# Results for crystals of space group I-42m: elastic constant C11, longitudinal speed of sound and Young's modulus

Here we summarize PBEsol calculations in the unnamed plane-wave code of the elastic constant C11, longitudinal speed of sound and Young's modulus for 9 crystals of space group I-42m.

| crystal | C11 (GPa) | longitudinal speed of sound (km/s) | Young's modulus (GPa) |
|---|---|---|---|
| Ca2AlAgS4 | 57.5 | 4.6 | 14.40 |
| MgAg2SnSe4 | 60.0 | 3.6 | 35.27 |
| CdAu2SiTe4 | 69.0 | 3.3 | 44.39 |
| GaCd2AgSe4 | 70.4 | 3.7 | 46.18 |
| Li2CdSiTe4 | 43.3 | 3.1 | 27.94 |
| BeAl2SiAs4 | 117.4 | 6.0 | 116.17 |
| LiMg2InS4 | 58.6 | 5.0 | 45.60 |
| InCd2AgSe4 | 64.6 | 3.6 | 40.80 |
| Al4GeSb2Te | 79.6 | 4.7 | 73.08 |

The Young's modulus and the elastic constant C11 tend to move in the same direction here, so crystals with a higher Young's modulus generally have a higher elastic constant C11. The trend does not hold for LiMg2InS4 and InCd2AgSe4. With 45.60 GPa against 40.80 GPa, LiMg2InS4 has the higher Young's modulus, and still its elastic constant C11, at 58.6 GPa, is lower than that of InCd2AgSe4, at 64.6 GPa. The elastic constant C11 is highest for BeAl2SiAs4, with 117.4 GPa, and lowest for Li2CdSiTe4, with 43.3 GPa.